# Calculated density and volume per atom across crystals of space group P-6m2

For 12 crystals of space group P-6m2, the table gives the density and volume per atom that VASP 6.6.1 yields at the PBEsol level.

```
crystal    density (g/cm³)  volume per atom (Å³)
Pd3Pt                14.51                14.712
Co4WMo               12.35                11.555
CoRh                 11.03                12.186
HfCrN2               10.99                 9.765
Ru4SiGe              10.45                13.377
BaLu2Ta              10.00                27.735
InNi4Ag               9.71                13.038
TiNb                  6.77                17.277
Cd2SeS                6.52                21.388
ScAl2Sb3              5.43                23.666
Zn3GaAs2P             5.42                19.553
MgCdAsCl              4.10                25.014
```

A higher density tends to go with a smaller volume per atom in this set. An exception is BaLu2Ta, whose density of 10.00 g/cm³ is higher than that of Zn3GaAs2P (5.42 g/cm³), while its volume per atom, 27.735 Å³, is larger than that of Zn3GaAs2P, 19.553 Å³. BaLu2Ta is the denser of the two although it has the larger volume per atom. The reason is that its atoms are heavier on average, with a mean atomic mass of 167.1 u against 63.8 u for Zn3GaAs2P. The volume per atom ranges from 9.765 Å³ for HfCrN2 to 27.735 Å³ for BaLu2Ta.